The following table gives the calculated density of states near the Fermi level and work function for each of 13 films that contain tin. All values were obtained with revPBE in GPAW. Before these calculations, the structures were relaxed with a different method, PBEsol.

| crystal | crystal structure | film | DOS within 0.2 eV of the Fermi level (states/eV per atom) | work function (eV) |
|---|---|---|---|---|
| In6Sn(110) | C2/m | 9.7 Å | 0.408 | 3.740 |
| Si3SnC6(001) | – | 8 Å, Sn at the surface | 0.201 | 3.798 |
| Si13Sn2C5(11-20) | – | 8 Å, Sn at the surface | 0.259 | 3.868 |
| In2Sn(001) | – | 7 Å, In at the surface | 0.479 | 3.884 |
| AuPdSn8(010) | C222 | 11.5 Å | 0.435 | 3.919 |
| Cd2Sn(001) | – | 7 Å, Cd at the surface | 0.526 | 4.010 |
| AuSn2(111) | fluorite | 3.9 Å | 0.560 | 4.033 |
| Si2GeSn(010) | Cm | 5.1 Å | 0.455 | 4.042 |
| CuSn4(110) | Ccce | 5.6 Å | 0.394 | 4.139 |
| Al4Cu3Sn2(110) | – | 12 Å, Sn at the surface | 0.317 | 4.162 |
| ZnSnTeC(11-20) | R3m | 5.7 Å | 0.363 | 4.379 |
| PtSn(11-20) | NiAs type | 6.2 Å | 0.411 | 4.440 |
| WSnTe2S2(110) | Imm2 | 16.1 Å | 0.263 | 4.668 |

No consistent connection between the work function and the density of states near the Fermi level can be discerned in these data. With work functions of 3.868 eV and 3.884 eV, Si13Sn2C5(11-20) and In2Sn(001) are almost alike in this respect, yet the density of states near the Fermi level is 0.259 states/eV per atom for the one and 0.479 states/eV per atom for the other.